Point defects in crystals that contain chlorine: density of states near the Fermi level and defect formation energy

Below are the calculated density of states near the Fermi level and defect formation energy of 13 point defects in crystals that contain chlorine. All values were obtained with PBEsol in VASP 6.6.1.

```
crystal      crystal structure                                                                  defect  DOS within 0.4 eV of the Fermi level (states/eV per atom)  defect formation energy (eV)
La2CCl                    R-3m                                            Cl vacancy, cell of 27 atoms                                                       0.47                          4.31
Sc4CCl4O                     –                       Cl vacancy (site 1 of 2), sheet, cell of 19 atoms                                                       0.37                          4.04
Li2FeCl4                  Cmmm                                     Cl-on-Li antisite, cell of 28 atoms                                                       0.40                          3.93
VClO                         –                                      V vacancy, sheet, cell of 23 atoms                                                       0.68                          1.72
Cs2HgGeCl6                Amm2                                       Cu interstitial, cell of 31 atoms                                                       0.05                          1.53
Zn3CrAs2Cl2               Cmm2                       As-on-Zn antisite (site 1 of 2), cell of 32 atoms                                                       0.23                          1.42
CsScBr2Cl                 Cmmm  Cs vacancy, +2.25% biaxial strain in the (110) plane, cell of 29 atoms                                                       0.53                          1.23
In2Pd3PCl                  R3m                                     In-on-Cl antisite, cell of 28 atoms                                                       0.39                          0.82
CuRh2N2Cl2                 R3m                       Rh-on-Cu antisite (3-fold site), cell of 28 atoms                                                       0.47                          0.30
PbHCl                 P6_3/mmc                                             H vacancy, cell of 23 atoms                                                       0.15                         -0.28
Y2PCl3                  P4/mmm                                       Cl interstitial, cell of 25 atoms                                                       0.15                         -0.39
ScCu2N2Cl                P-6m2                                             N vacancy, cell of 23 atoms                                                       0.53                         -0.83
Sc7Cl10                   C2/m                                        H interstitial, cell of 52 atoms                                                       0.54                         -1.20
```

The density of states near the Fermi level varies without clear dependence on the defect formation energy in this table. At 0.68 states/eV per atom, the density of states near the Fermi level of the V vacancy in VClO is the highest in the set. That of the Cu interstitial in Cs2HgGeCl6, 0.05 states/eV per atom, is the lowest. Only neutral defects are treated, and atoms removed or added are taken from or given to the pure elements.